### Table of distance to the site's neighbours, maximum atomic spin moment, maximum gap near the Fermi level and change in volume per atom: point defects in crystals that contain silicon

The distance to the site's neighbours, maximum atomic spin moment, maximum gap near the Fermi level and change in volume per atom of 8 point defects in crystals that contain silicon were computed with the unnamed code, using PBEsol, and are shown in the following table.

```
crystal    crystal structure                      defect  mean distance to neighbours (Å)  max. spin moment of an atom (μB)  max. gap near the Fermi level (eV)  change in volume (%)
SrSiO3                  C2/c   B-doped, cell of 30 atoms                           1.4689                              0.33                                4.06                 -1.62
ZrSiO4                I4_1/a                     12.5% N                           1.7379                              0.49                                2.71                  1.62
MgSiN2                Pna2_1   V-doped, cell of 32 atoms                           1.8616                              0.75                                2.49                  1.63
MgGa2SiN4              I-42m  Cd-doped, cell of 40 atoms                           2.1675                              0.11                                2.41                  1.83
SiN2                    Pa-3  Co-doped, cell of 48 atoms                           1.9138                              0.64                                2.25                  0.29
SiO2                  P3_221  Fe-doped, cell of 27 atoms                           1.7555                              2.88                                2.16                  2.59
SiC                     P3m1  Li-doped, cell of 70 atoms                           2.0828                              0.33                                1.14                  0.64
TiNi4SiO8              F-43m  Sb-doped, cell of 28 atoms                           2.2390                              1.51                                0.31                  5.91
```

There is a tendency for the maximum gap near the Fermi level to be smaller when the distance to the site's neighbours is larger. One exception is Cd-doped MgGa2SiN4. Its distance to the site's neighbours is larger than that of Fe-doped SiO2 (2.1675 Å against 1.7555 Å), and still its maximum gap near the Fermi level, at 2.41 eV, is larger than that of Fe-doped SiO2, at 2.16 eV. No crystal in the table exceeds the maximum gap near the Fermi level of B-doped SrSiO3, which is 4.06 eV, and none falls below that of Sb-doped TiNi4SiO8, which is 0.31 eV.